### Table of formation energy, maximum atomic spin moment, mean nearest-neighbour distance and density for crystals that contain palladium

Each row of the table is one of 13 crystals that contain palladium, with its formation energy, maximum atomic spin moment, mean nearest-neighbour distance and density as obtained from PBEsol calculations in VASP.

```json
[
  {"crystal": "CoCu3Pd4O8 (R-3m)", "formation energy (eV/atom)": -0.62, "max. spin moment of an atom (μB)": 0.2, "mean nearest-neighbour distance (Å)": 1.921, "density (g/cm³)": 7.769},
  {"crystal": "Mn2NiPd (I4/mmm)", "formation energy (eV/atom)": 0.03, "max. spin moment of an atom (μB)": 3.7, "mean nearest-neighbour distance (Å)": 2.590, "density (g/cm³)": 8.642},
  {"crystal": "GaCo6PdN2 (P4/mmm)", "formation energy (eV/atom)": -0.17, "max. spin moment of an atom (μB)": 1.4, "mean nearest-neighbour distance (Å)": 2.001, "density (g/cm³)": 9.038},
  {"crystal": "Fe8Co4Ni3Pd (Pmm2)", "formation energy (eV/atom)": 0.02, "max. spin moment of an atom (μB)": 2.6, "mean nearest-neighbour distance (Å)": 2.457, "density (g/cm³)": 9.041},
  {"crystal": "Ni2CuAgPd2 (Amm2)", "formation energy (eV/atom)": 0.36, "max. spin moment of an atom (μB)": 0.6, "mean nearest-neighbour distance (Å)": 2.427, "density (g/cm³)": 9.190},
  {"crystal": "Fe2Ni9Pd (Cmmm)", "formation energy (eV/atom)": -0.04, "max. spin moment of an atom (μB)": 2.8, "mean nearest-neighbour distance (Å)": 2.448, "density (g/cm³)": 9.461},
  {"crystal": "Fe2Co2NiPd (P3m1)", "formation energy (eV/atom)": 0.10, "max. spin moment of an atom (μB)": 2.6, "mean nearest-neighbour distance (Å)": 2.476, "density (g/cm³)": 9.475},
  {"crystal": "MnNi2Pd3Ge3 (Amm2)", "formation energy (eV/atom)": -0.33, "max. spin moment of an atom (μB)": 3.6, "mean nearest-neighbour distance (Å)": 2.462, "density (g/cm³)": 9.521},
  {"crystal": "MnNi2Pd (R3m)", "formation energy (eV/atom)": 0.12, "max. spin moment of an atom (μB)": 2.0, "mean nearest-neighbour distance (Å)": 2.478, "density (g/cm³)": 9.839},
  {"crystal": "MnCo2Pd2 (R3m)", "formation energy (eV/atom)": 0.11, "max. spin moment of an atom (μB)": 3.3, "mean nearest-neighbour distance (Å)": 2.507, "density (g/cm³)": 9.998},
  {"crystal": "LaGdPd4 (F-43m)", "formation energy (eV/atom)": -0.80, "max. spin moment of an atom (μB)": 6.8, "mean nearest-neighbour distance (Å)": 2.864, "density (g/cm³)": 10.605},
  {"crystal": "Fe3PdPt (P4mm)", "formation energy (eV/atom)": -0.07, "max. spin moment of an atom (μB)": 2.9, "mean nearest-neighbour distance (Å)": 2.580, "density (g/cm³)": 12.088},
  {"crystal": "ZnCo3Au3Pd (P4mm)", "formation energy (eV/atom)": 0.09, "max. spin moment of an atom (μB)": 1.8, "mean nearest-neighbour distance (Å)": 2.648, "density (g/cm³)": 14.061}
]
```

At 6.8 μB, the maximum atomic spin moment of LaGdPd4 is the largest in this set, while CoCu3Pd4O8 has the smallest maximum atomic spin moment, 0.2 μB. The maximum atomic spin moment mostly follows the mean nearest-neighbour distance, so that a larger mean nearest-neighbour distance tends to come with a larger maximum atomic spin moment. This does not hold for ZnCo3Au3Pd and MnNi2Pd3Ge3. Although ZnCo3Au3Pd has the larger mean nearest-neighbour distance of the two (2.648 Å against 2.462 Å), its maximum atomic spin moment is smaller, at 1.8 μB against 3.6 μB. The crystals Ni2CuAgPd2 and MnNi2Pd3Ge3 have nearly the same mean nearest-neighbour distance, 2.427 Å and 2.462 Å, but clearly different values of the maximum atomic spin moment, 0.6 μB and 3.6 μB.